Calculated here with PBEsol in GPAW 26.7.0: Fermi velocity and density of states near the Fermi level of 18 crystals of two elements, one row per crystal. Relaxation of the structures was done separately, with PBE+D3(BJ), ahead of these runs. Mean atomic mass comes from the chemical formula, not from the calculations.

| crystal | mean Fermi velocity (×10⁵ m/s) | DOS within 0.2 eV of the Fermi level (states/eV per atom) | mean atomic mass (u) |
|---|---|---|---|
| PdBi2 (I4/mmm) | 9.0 | 0.398 | 174.8 |
| PtSn2 (I4/mmm) | 8.5 | 0.529 | 144.2 |
| PdAs2 (I4/mmm) | 7.9 | 0.411 | 85.4 |
| PtPb2 (I4/mmm) | 7.5 | 0.602 | 203.2 |
| PtSb2 (I4/mmm) | 7.5 | 0.433 | 146.2 |
| PtAs2 (I4/mmm) | 6.9 | 0.451 | 115.0 |
| RhTe2 (CdI2 type) | 6.6 | 0.538 | 119.4 |
| PtTe2 (CdI2 type) | 6.0 | 0.425 | 150.1 |
| TaS2 (CdI2 type) | 5.5 | 0.471 | 81.7 |
| TiTe2 (CdI2 type) | 4.6 | 0.457 | 101.0 |
| TiSe2 (CdI2 type) | 4.3 | 0.313 | 68.6 |
| TiS2 (CdI2 type) | 3.5 | 0.192 | 37.3 |
| VS2 (CdI2 type) | 3.4 | 0.682 | 38.4 |
| GeSe2 (CdI2 type) | 3.4 | 0.303 | 76.9 |
| TaSe2 (R3m) | 2.8 | 0.788 | 113.0 |
| NbSe2 (R3m) | 2.6 | 0.865 | 83.6 |
| NbS2 (R3m) | 2.6 | 0.851 | 52.3 |
| RuS2 (CdI2 type) | 2.5 | 1.227 | 55.1 |

Of all entries, PdBi2 comes out with the highest Fermi velocity (9.0 ×10⁵ m/s) and RuS2 with the lowest Fermi velocity (2.5 ×10⁵ m/s). As a rule, though with exceptions, the mean atomic mass is higher in crystals whose Fermi velocity is higher. Not every pair follows the tendency. The Fermi velocity of PdAs2 is higher than that of PtTe2 (7.9 ×10⁵ m/s versus 6.0 ×10⁵ m/s), while its mean atomic mass of 85.4 u is lower than the 150.1 u of PtTe2. For TiS2 3.5 ×10⁵ m/s, TiSe2 4.3 ×10⁵ m/s, TiTe2 4.6 ×10⁵ m/s, where only one element changes down a group, the Fermi velocity rises steadily.